### A table of transverse speed of sound, Poisson's ratio and density for crystals that contain manganese

Listed below are 14 crystals that contain manganese with their transverse speed of sound, Poisson's ratio and density, each worked out in UPET 0.3.1 with PET-OMat-S.

| crystal | structure | transverse speed of sound (km/s) | Poisson's ratio | density (g/cm³) |
|---|---|---|---|---|
| MnAl | P4/mmm | 4.22 | 0.232 | 5.12 |
| MnAl2Si | P6_3/mmc | 3.72 | 0.316 | 4.12 |
| Mn2Fe3Co | P3m1 | 3.59 | 0.217 | 9.02 |
| ScMn2BiO6 | R3 | 3.05 | 0.299 | 6.25 |
| Li4Mn4As3P | P4mm | 2.78 | 0.263 | 4.78 |
| MnNi2Cu2 | I4/mmm | 2.66 | 0.295 | 8.54 |
| MnCo2 | cubic Laves | 2.57 | 0.352 | 7.78 |
| MnFe2Ni5Pt2 | P4mm | 2.50 | 0.327 | 11.44 |
| Mn2NiPd | P4/mmm | 2.39 | 0.338 | 8.36 |
| MnFeTe2 | P-3m1 | 2.27 | 0.201 | 7.84 |
| MnPbS2 | C2/m | 2.09 | 0.307 | 6.20 |
| Mn4GeTe5 | R-3m | 2.00 | 0.259 | 6.22 |
| KMnAs | P4/nmm | 1.80 | -0.045 | 3.90 |
| MgMnTe2 | R3m | 1.67 | 0.358 | 4.17 |

- No crystal here goes above the density of MnFe2Ni5Pt2, which is 11.44 g/cm³, or below that of KMnAs, which is 3.90 g/cm³.
- In this table, the transverse speed of sound and the density show no clear relation to each other.
- The mean density is 9.45 g/cm³ among the 3 crystals that contain nickel, compared with 5.95 g/cm³ among the rest.

Calculations of this kind do not tell us whether all of these crystals can actually be made. Some of them exist only on paper.